For 6 crystals of space group C2/m that contain rhodium, we calculated the volume per atom, lattice parameter b and density with PET-MAD-S 1.6, using UPET. The results are given below. The mean atomic mass follows from the formula alone and does not depend on the calculations.

| crystal | mean atomic mass (u) | volume per atom (Å³) | b (Å) | density (g/cm³) |
|---|---|---|---|---|
| Rh3Te4 | 117 | 22.41 | 4.02 | 8.67 |
| Pd2Rh | 105 | 14.49 | 2.74 | 12.06 |
| RhRu | 102 | 13.56 | 2.66 | 12.49 |
| AlRh | 65 | 13.69 | 2.91 | 7.88 |
| Al2CuRh | 55 | 13.57 | 2.89 | 6.74 |
| Sr4RhSbO8 | 50 | 14.30 | 4.01 | 5.83 |

Of the crystals in the table, Rh3Te4 has the largest lattice parameter b (4.02 Å) and RhRu the smallest lattice parameter b (2.66 Å). A larger lattice parameter b is, in most cases, accompanied by a larger volume per atom. Compared with Pd2Rh, AlRh has a larger lattice parameter b (2.91 Å against 2.74 Å) but a smaller volume per atom (13.69 Å³ against 14.49 Å³), contrary to the trend.